Calculated surface energy and band gap for films that contain arsenic

13 films that contain arsenic. Columns: surface energy and band gap. Values calculated with LDA, run in SIESTA.

<table>
<tr><th>crystal</th><th>crystal structure</th><th>film</th><th>surface energy (J/m²)</th><th>band gap (eV)</th></tr>
<tr><td>In3As2N(11-20)</td><td>P3m1</td><td>6.0 Å</td><td>0.6</td><td>0.32</td></tr>
<tr><td>Nb2AsP(010)</td><td>Imm2</td><td>8.4 Å</td><td>3.0</td><td>0.00</td></tr>
<tr><td>GaAlAs2(010)</td><td>Cm</td><td>17.9 Å</td><td>0.8</td><td>1.24</td></tr>
<tr><td>InAs(11-20)</td><td>wurtzite</td><td>10.7 Å</td><td>0.6</td><td>0.88</td></tr>
<tr><td>Ga3As2P(11-20)</td><td>P3m1</td><td>7.9 Å</td><td>0.9</td><td>1.00</td></tr>
<tr><td>GaAs(110)</td><td>zinc blende</td><td>4.0 Å</td><td>0.7</td><td>1.56</td></tr>
<tr><td>BaZnAsF(100)</td><td>P4/nmm</td><td>4.2 Å</td><td>0.9</td><td>1.18</td></tr>
<tr><td>ZrHfAs4(100)</td><td>Pmn2_1</td><td>5.5 Å</td><td>1.6</td><td>0.00</td></tr>
<tr><td>BeGeAs2(11-20)</td><td>R3m</td><td>3.8 Å</td><td>0.8</td><td>0.88</td></tr>
<tr><td>AlGaAsN(11-20)</td><td>P3m1</td><td>3.5 Å</td><td>0.4</td><td>2.13</td></tr>
<tr><td>GaInSbAs(11-20)</td><td>R3m</td><td>4.3 Å</td><td>0.5</td><td>1.42</td></tr>
<tr><td>NiAs2(100)</td><td>Pnnm</td><td>4.7 Å</td><td>1.9</td><td>0.00</td></tr>
<tr><td>Hg2AsI(11-20)</td><td>R3m</td><td>4.4 Å</td><td>0.2</td><td>2.34</td></tr>
</table>

Where the surface energy is higher, the band gap is mostly smaller. Exception: BaZnAsF(100) has the higher surface energy (0.9 J/m² vs 0.6 J/m² for In3As2N(11-20)), but its band gap is larger (1.18 eV vs 0.32 eV).